Calculations with PBE+D3(BJ) in the unnamed plane-wave code provided the effective electron mass, minimum direct gap and volume per atom of the 8 crystals that contain hydrogen collected in the following table.

```
crystal    structure  electron mass (mₑ)  minimum direct gap (eV)  volume per atom (Å³)
CuHClF           R3m                0.37                     1.14                  17.4
Li3AgAuH5       Imm2                0.41                     1.23                   9.2
ZnHgH3F         Amm2                0.35                     1.94                  12.4
KCuH2O2           C2                0.87                     2.44                  14.1
NaHf2HO5          Cm                0.61                     3.00                  12.7
NaZr2HO5          Cm                1.33                     3.30                  12.9
KLiH2O2           C2                0.55                     3.53                  12.6
LiH3CO3       Pna2_1                3.18                     5.27                   9.6
```

Crystals with a larger minimum direct gap generally have a larger effective electron mass as well, although the relation is not strict. A counterexample is provided by KLiH2O2 and KCuH2O2. With a minimum direct gap of 3.53 eV, KLiH2O2 exceeds the 2.44 eV of KCuH2O2 in this respect, yet its effective electron mass is smaller: 0.55 mₑ, as opposed to 0.87 mₑ for KCuH2O2.

The largest effective electron mass in the table belongs to LiH3CO3, with 3.18 mₑ. The smallest effective electron mass is that of ZnHgH3F, with 0.35 mₑ. The 5 crystals that contain oxygen have a mean effective electron mass of 1.31 mₑ, while the remaining crystals have a mean of 0.38 mₑ.